The density, mean nearest-neighbour distance and formation energy below are computed values. We got them with PET-MAD-S 1.6 in UPET, for 12 crystals of space group I-42m. Don't count the mean atomic mass as a result. It comes from the formula alone. These results say nothing about whether the crystals can be made. Some of them have only been proposed on paper.

| crystal | density (g/cm³) | mean nearest-neighbour distance (Å) | mean atomic mass (u) | formation energy (eV/atom) |
|---|---|---|---|---|
| Be2GaCuS4 | 3.5 | 2.1714 | 34.9 | -0.982 |
| KMg2GaS4 | 2.5 | 2.4221 | 35.7 | -1.391 |
| AlIn2BN4 | 5.9 | 1.7985 | 40.4 | -0.467 |
| K2CdSiS4 | 2.6 | 2.4210 | 43.4 | -1.065 |
| Li2MgGeSe4 | 3.7 | 2.4365 | 53.3 | -1.055 |
| Zn2InCuS4 | 4.5 | 2.3372 | 54.7 | -0.837 |
| Cu2HgSiS4 | 5.2 | 2.2406 | 60.5 | -0.517 |
| BeAg2SnSe4 | 5.6 | 2.3968 | 82.4 | -0.433 |
| MgAu2GeSe4 | 6.6 | 2.4755 | 100.8 | -0.378 |
| Ag2HgSiTe4 | 6.3 | 2.6462 | 119.4 | -0.140 |
| Cu2HgPbTe4 | 6.9 | 2.6624 | 130.7 | -0.163 |
| Tl2CdSnTe4 | 7.0 | 3.0083 | 143.8 | -0.418 |

Put the mean atomic mass next to the mean nearest-neighbour distance. Mostly, when one goes up, so does the other. But look at Cu2HgSiS4 and KMg2GaS4. Cu2HgSiS4 has the higher mean atomic mass, 60.5 u against 35.7 u. Yet its mean nearest-neighbour distance is smaller: 2.2406 Å against 2.4221 Å. One more case is BeAg2SnSe4 against Li2MgGeSe4. The mean atomic mass goes 82.4 u for BeAg2SnSe4 and 53.3 u for Li2MgGeSe4. The mean nearest-neighbour distance goes 2.3968 Å for BeAg2SnSe4 and 2.4365 Å for Li2MgGeSe4. So BeAg2SnSe4 has the higher mean atomic mass, but its mean nearest-neighbour distance is smaller. Which crystal has the largest mean nearest-neighbour distance? That's Tl2CdSnTe4, at 3.0083 Å. The smallest belongs to AlIn2BN4, at 1.7985 Å.